**Calculated densities of crystals that contain sulfur**

PBE+D3 calculations in CP2K give the densities of the 14 crystals that contain sulfur listed here. The mean atomic mass needs no calculation beyond the formula. The calculations do not settle whether these crystals can be made, and some of them have never existed outside paper.

```
crystal            density (g/cm³)  mean atomic mass (u)
Hg4Te2SeS (Aem2)               7.7                   146
HgS (zinc blende)              7.4                   116
LuS (zinc blende)              6.6                   104
Zn4Te2SeS (Amm2)               5.2                    78
Zn2Cd2SeS3 (Amm2)              4.7                    66
Zn4Se3S (Cc)                   5.0                    66
CdCu2SnS4 (I-42m)              4.7                    61
CuInS2 (R3m)                   5.1                    61
AgGaS2 (Ama2)                  4.6                    60
AgGaS2 (I-42d)                 4.7                    60
LiGaS2 (R3m)                   3.0                    35
NaLi2AgS2 (P-4m2)              3.2                    35
LiCuS (P6_3/mmc)               3.9                    34
NaS (P6_3/mmc)                 2.1                    28
```

The density ranges from 2.1 g/cm³ for NaS to 7.7 g/cm³ for Hg4Te2SeS. In most cases, the crystals with the higher mean atomic mass also have the higher density.

Zn2Cd2SeS3 and CuInS2 run against this: Zn2Cd2SeS3 has the higher mean atomic mass (66 u against 61 u), yet its density is lower (4.7 g/cm³ against 5.1 g/cm³). Zn2Cd2SeS3 has heavier atoms than CuInS2 and is still less dense. Each atom of Zn2Cd2SeS3 occupies 23.22 Å³, each atom of CuInS2 only 19.69 Å³, and this difference in volume decides the density. The 3 crystals that contain lithium have a mean density of 3.4 g/cm³, the others one of 5.3 g/cm³.